I computed the maximum gap near the Fermi level and defect formation energy for 7 point defects in crystals that contain platinum with PBE, using VASP, and collect the results in the following table.

```
crystal     crystal structure                                                              defect  max. gap near the Fermi level (eV)  defect formation energy (eV)
Rb2PtBr6                Fm-3m                                        Pt vacancy, cell of 35 atoms                                1.00                           5.3
Zr3PtS8                  R-3m                                    O interstitial, cell of 25 atoms                                0.28                           2.4
Pt4Se7S                     –            Pt-on-Se antisite (site 1 of 5), sheet, cell of 24 atoms                                1.23                           2.0
Na2PtC2                 P-3m1                                        Pt vacancy, cell of 29 atoms                                0.50                           1.9
Pt2TeSe3                    –  Te-on-Pt antisite (next to 3 Se and 3 Te), sheet, cell of 24 atoms                                0.25                           1.5
Hf2NiPtGe2              P-4m2                                 Ni-on-Pt antisite, cell of 24 atoms                                0.25                           0.8
ZrHfPtS6                    –                          Hf-on-Pt antisite, sheet, cell of 36 atoms                                1.14                          -4.1
```

The defect formation energy and the maximum gap near the Fermi level do not appear to be related in any clear way here. In this table the Pt vacancy in Rb2PtBr6 has the highest defect formation energy, 5.3 eV, and the Hf-on-Pt antisite in ZrHfPtS6 the lowest, -4.1 eV.

For these neutral defects, the energies assume that atoms are exchanged with the pure elements.